## Crystals of three elements and their degree of spin polarisation near the Fermi level and maximum atomic spin moment

Calculations with LDA in CP2K provided the degree of spin polarisation near the Fermi level and maximum atomic spin moment for the 10 crystals of three elements in the following table. All calculations use structures relaxed beforehand with PBE. The mean atomic mass is not a result of the calculations but follows directly from the formula.

| crystal | degree of spin polarisation (%) | mean atomic mass (u) | max. spin moment of an atom (μB) |
|---|---|---|---|
| Mn6GeSn (P4/mmm) | 25 | 65.12 | 2.541 |
| Mn2AlSb (P2_1) | 28 | 64.65 | 2.595 |
| Fe2CoNi (P2/m) | 68 | 57.33 | 2.749 |
| Mn2CoNi (P4/mmm) | 47 | 56.88 | 3.446 |
| Mn3AsC (Pm-3m) | 33 | 50.35 | 1.297 |
| MnNiP (P-62m) | 44 | 48.20 | 2.678 |
| LaCrO3 (P6_3/mmc) | 100 | 47.78 | 3.104 |
| Fe3CoB2 (Fmm2) | 27 | 41.35 | 2.116 |
| Cr3FeSi4 (R3) | 7 | 40.52 | 0.969 |
| ZrCoH3 (Cmcm) | 2 | 30.64 | 0.423 |

On the whole, the degree of spin polarisation near the Fermi level follows the maximum atomic spin moment, with a larger maximum atomic spin moment usually accompanied by a higher degree of spin polarisation near the Fermi level. For Mn6GeSn and Mn3AsC, the tendency is reversed. Although Mn6GeSn has the larger maximum atomic spin moment (2.541 μB against 1.297 μB), its degree of spin polarisation near the Fermi level of 25 % is lower than that of Mn3AsC, 33 %.